This brief records the elastic constant C11 and basal-plane product of resistivity and mean free path calculated for 9 crystals that contain germanium. All values came from r2SCAN calculations run in the unnamed plane-wave code.

| crystal | C11 (GPa) | basal-plane product of resistivity and mean free path (×10⁻¹⁶ Ω m²) |
|---|---|---|
| NaZnGe (P4/nmm) | 62.9 | 12.696 |
| LaSi2Ge2 (P-3m1) | 97.0 | 11.232 |
| LaCd2Ge2 (P-3m1) | 107.3 | 16.498 |
| TiTaGe2 (R-3m) | 214.9 | 12.795 |
| WMoGe (R3m) | 272.4 | 13.600 |
| W2SiGe (P-6m2) | 295.8 | 24.919 |
| TaWSi2Ge2 (P4/mmm) | 330.7 | 17.856 |
| TaWSi2Ge2 (P4mm) | 331.6 | 17.067 |
| WMoSi2Ge2 (P4mm) | 394.7 | 63.452 |

Where the basal-plane product of resistivity and mean free path was larger, the elastic constant C11 was usually higher too. W2SiGe (basal-plane product of resistivity and mean free path 24.919 ×10⁻¹⁶ Ω m², elastic constant C11 295.8 GPa) and TaWSi2Ge2 (P4mm) (basal-plane product of resistivity and mean free path 17.067 ×10⁻¹⁶ Ω m², elastic constant C11 331.6 GPa) did not fit: the crystal with the larger basal-plane product of resistivity and mean free path had the lower elastic constant C11.

WMoSi2Ge2 had the largest basal-plane product of resistivity and mean free path, at 63.452 ×10⁻¹⁶ Ω m², and LaSi2Ge2 the smallest, at 11.232 ×10⁻¹⁶ Ω m². NaZnGe and TiTaGe2 had nearly the same basal-plane product of resistivity and mean free path (12.696 ×10⁻¹⁶ Ω m² and 12.795 ×10⁻¹⁶ Ω m²) but clearly different elastic constants C11 (62.9 GPa and 214.9 GPa).